**Densities of states near the Fermi level of crystals that contain titanium**

In this section I turn to 13 crystals that contain titanium. Their densities of states near the Fermi level, as listed below, come from calculations with r2SCAN that I carried out in Quantum ESPRESSO. Before these calculations, I relaxed the structures with a different method, PBEsol. The mean atomic mass in the table is not a result of the calculations. It follows directly from the chemical formula.

```
crystal             mean atomic mass (u)  DOS within 0.2 eV of the Fermi level (states/eV per atom)
TiW6 (Fmmm)                       164.42                                                      0.569
TiTaW2Mo4 (P4/mmm)                122.54                                                      0.552
Ti2NbRu3 (P4/mmm)                  81.97                                                      0.477
Ti2AlCo2Ir (Amm2)                  72.13                                                      0.646
HfTi2TaSi4 (Pm)                    70.94                                                      0.425
HfTiRuN3 (P3m1)                    61.57                                                      0.381
ZrHfTiN3 (P3m1)                    59.93                                                      0.327
ZrTiRuN3 (P3m1)                    47.03                                                      0.374
TiMo2Si6 (C222)                    45.36                                                      0.351
ZrTi3Si4 (Pm)                      43.40                                                      0.266
TiS (NiAs type)                    39.96                                                      0.524
TiNbV2N4 (P3m1)                    37.34                                                      0.435
TiSi2 (fluorite)                   34.68                                                      0.651
```

No crystal in the table exceeds TiSi2 in density of states near the Fermi level (0.651 states/eV per atom), and none falls below ZrTi3Si4 (0.266 states/eV per atom). Between mean atomic mass and density of states near the Fermi level the table shows no evident connection.

Averaged over the 3 crystals that contain zirconium, the density of states near the Fermi level is 0.322 states/eV per atom. For the remaining crystals the mean is 0.501 states/eV per atom. The mean atomic mass hardly distinguishes Ti2AlCo2Ir from HfTi2TaSi4, being 72.13 u and 70.94 u respectively. Their density of states near the Fermi level does: 0.646 states/eV per atom for Ti2AlCo2Ir, 0.425 states/eV per atom for HfTi2TaSi4.

These results do not tell us which of the crystals can be made in practice. Several of them exist only as calculated structures.